## Crystals of three elements: formation energy and maximum atomic spin moment

This page collects calculated formation energy and maximum atomic spin moment for 15 crystals of three elements. The calculations used PBE as implemented in VASP.

\begin{tabular}{lrrr}
\hline
crystal & structure & formation energy (eV/atom) & max. spin moment of an atom (μB) \\
\hline
Ta2V3Cu & P6\_3/mmc & -0.03 & 0.00 \\
Zr6Be15Ni8 & Fm-3m & -0.39 & 0.00 \\
VNi2B12 & C2/c & 0.09 & 0.00 \\
Mg10Ni3Pd & P6\_3/mmc & -0.20 & 0.00 \\
Hf9FeW4 & P6\_3/mmc & -0.11 & 0.00 \\
Cr2Mo4B & Fd-3m & 0.05 & 0.00 \\
Ca3Co2Ge3 & Cmcm & -0.47 & 0.00 \\
Mg3CuO4 & P2/m & -2.15 & 0.20 \\
Cr6Fe16Si7 & Fm-3m & -0.09 & 1.85 \\
FeRh4Ge3 & Pbam & -0.35 & 2.45 \\
Y3Mn2Si3 & Cmcm & -0.65 & 2.76 \\
FeCo2Pd & P4mm & 0.02 & 2.80 \\
Ba3FeSb3 & Cmce & -0.77 & 2.96 \\
MnAl3Ni4 & Im-3m & -0.52 & 3.30 \\
Mn6Zn3Ni4 & I-43m & 0.08 & 3.43 \\
\hline
\end{tabular}

Crystals that contain manganese (3 of them) average 3.16 μB in maximum atomic spin moment, compared with 0.85 μB for the remaining entries. In this set, the maximum atomic spin moment does not follow the formation energy in any clear way.